**Calculated density, band gap and mean nearest-neighbour distance of crystals that contain oxygen**

For 13 crystals that contain oxygen, we calculated the density, band gap and mean nearest-neighbour distance with r2SCAN+rVV10 in the unnamed plane-wave code, and the results are collected in the table below.

| crystal | structure | density (g/cm³) | band gap (eV) | mean nearest-neighbour distance (Å) |
|---|---|---|---|---|
| WO | Pm-3m | 14.4 | 0.00 | 2.0537 |
| CoPtO2 | R-3m | 11.7 | 0.00 | 1.9154 |
| SnPb3O | Pm-3m | 10.0 | 0.00 | 2.7156 |
| ScAuO2 | P6_3/mmc | 8.3 | 2.21 | 2.0573 |
| MnWO4 | P2/c | 7.4 | 1.34 | 1.8816 |
| In2CdGeO6 | P-6m2 | 6.6 | 0.00 | 1.9815 |
| WMoO6 | P4/n | 5.9 | 1.25 | 1.8052 |
| SrNbO3 | cubic perovskite | 5.8 | 0.00 | 2.1803 |
| CsKNb2O6 | P4/mmm | 5.7 | 1.79 | 2.1885 |
| Y2SeO2 | I4/mmm | 5.5 | 2.63 | 2.4253 |
| Sr2MgMoO6 | I4/m | 5.3 | 2.57 | 2.0631 |
| CdH2O2 | P-3m1 | 5.0 | 2.24 | 1.2333 |
| TaNbO5 | Cmmm | 4.5 | 1.76 | 1.9043 |

Similar densities do not guarantee similar band gaps: SrNbO3 and CsKNb2O6 have densities of 5.8 g/cm³ and 5.7 g/cm³ but band gaps of 0.00 eV and 1.79 eV. With few exceptions, the band gap is smaller where the density is higher. For ScAuO2 and SrNbO3, the trend does not hold: the density is 8.3 g/cm³ for ScAuO2 and 5.8 g/cm³ for SrNbO3, whereas the band gap is 2.21 eV and 0.00 eV, respectively, so the band gap of ScAuO2 is larger.